### Table of maximum zone-centre phonon frequency without LO shift and mean nearest-neighbour distance for crystals that contain carbon

Listed here are 14 crystals that contain carbon together with their maximum zone-centre phonon frequency without LO shift and mean nearest-neighbour distance, as calculated in MACE at the MACE-MPA-0 level.

| crystal | structure | max. phonon at Γ, no LO shift (cm⁻¹) | mean nearest-neighbour distance (Å) |
|---|---|---|---|
| MgPbSeC | R3m | 446.26 | 2.362 |
| Hf6CN5 | C2/m | 539.06 | 2.254 |
| Ta2Nb3C2N3 | Amm2 | 555.67 | 2.237 |
| Al4WC5 | R-3m | 574.36 | 2.095 |
| ZrHfCN | P2_1/m | 576.35 | 2.290 |
| ZrTa5Ge3C3 | P3m1 | 599.60 | 2.219 |
| Ta2Nb2CN3 | C2/m | 654.69 | 2.194 |
| Hf4TiC5 | Immm | 661.87 | 2.281 |
| TiSi3C4 | P-4m2 | 726.99 | 1.921 |
| Si4Ge2Pb3C5 | Cm | 736.91 | 2.085 |
| Nb2VCN2 | I4/mmm | 750.80 | 2.097 |
| Ga3RuC4 | Immm | 899.48 | 1.821 |
| CaGeBC | P4/nmm | 1062.96 | 1.930 |
| Si3CO8 | P3m1 | 1330.95 | 1.510 |

Crystals with a higher maximum zone-centre phonon frequency without LO shift generally have a smaller mean nearest-neighbour distance, though not without exception. The tendency does not hold for Hf4TiC5 and Al4WC5. Although Hf4TiC5 has a higher maximum zone-centre phonon frequency without LO shift (661.87 cm⁻¹, against 574.36 cm⁻¹ for Al4WC5), its mean nearest-neighbour distance of 2.281 Å is larger than the 2.095 Å of Al4WC5. The mean nearest-neighbour distance is largest for MgPbSeC, at 2.362 Å, and smallest for Si3CO8, at 1.510 Å. Whether each of these crystals can actually be made is not settled by such calculations. Some are known only on paper.